### Calculated band gaps of crystals of space group I-4

Calculated values (r2SCAN+D3(BJ), VASP 6.6.1) of the band gaps for 8 crystals of space group I-4 follow. Relaxation of the structures was done first, with PBEsol. The mean atomic mass column follows directly from each formula.

```
crystal     band gap (eV)  mean atomic mass (u)
MgAg2GeTe4          0.558                   103
AlGa4Sb5            0.774                    91
GaCdSbS4            0.938                    62
MgAg2SiTe4          1.269                    97
AlGa4As5            1.290                    68
GaCdBiS4            1.640                    74
SiGe5N8             2.834                    36
NaLiGa2S4           3.381                    37
```

Of all entries, NaLiGa2S4 has the largest band gap, at 3.381 eV, and MgAg2GeTe4 the smallest, at 0.558 eV. Mean atomic mass and band gap tend to move in opposite directions in this table. An exception: GaCdBiS4, with mean atomic mass 74 u, has a band gap of 1.640 eV, while GaCdSbS4, with mean atomic mass 62 u, has 0.938 eV. So GaCdBiS4 has the higher mean atomic mass, but its band gap is larger.